Crystals of space group Fd-3m, with calculated band gap, Young's modulus, mean nearest-neighbour distance and formation energy

For 9 crystals of space group Fd-3m, the band gap, Young's modulus, mean nearest-neighbour distance and formation energy were calculated with PBEsol, using the unnamed code. The results are given in the following table. Band gaps calculated with PBEsol are usually smaller than measured ones.

| crystal | band gap (eV) | Young's modulus (GPa) | mean nearest-neighbour distance (Å) | formation energy (eV/atom) |
|---|---|---|---|---|
| Y2Mn2O7 | 1.17 | 290.77 | 1.9654 | −2.696 |
| LiZn | 0.00 | 74.83 | 2.6238 | −0.198 |
| Ni3N4 | 0.00 | 208.29 | 1.8404 | 0.500 |
| NaIn | 0.00 | 33.77 | 3.1662 | −0.155 |
| La2Mn2O7 | 0.79 | 232.42 | 2.0143 | −2.547 |
| Fe3O4 | 0.00 | 137.03 | 1.9238 | −1.185 |
| Ni3S4 | 0.00 | 129.50 | 2.1797 | −0.492 |
| CsIn | 0.00 | 26.25 | 3.6320 | −0.022 |
| Lu2Ge2O7 | 3.29 | 310.93 | 1.9638 | −2.685 |

Of all entries, Lu2Ge2O7 has the highest Young's modulus (310.93 GPa) and CsIn the lowest (26.25 GPa). The data show that a higher Young's modulus is usually found alongside a larger band gap. The 4 crystals that contain oxygen have a mean Young's modulus of 242.79 GPa. The others have a mean of 94.53 GPa.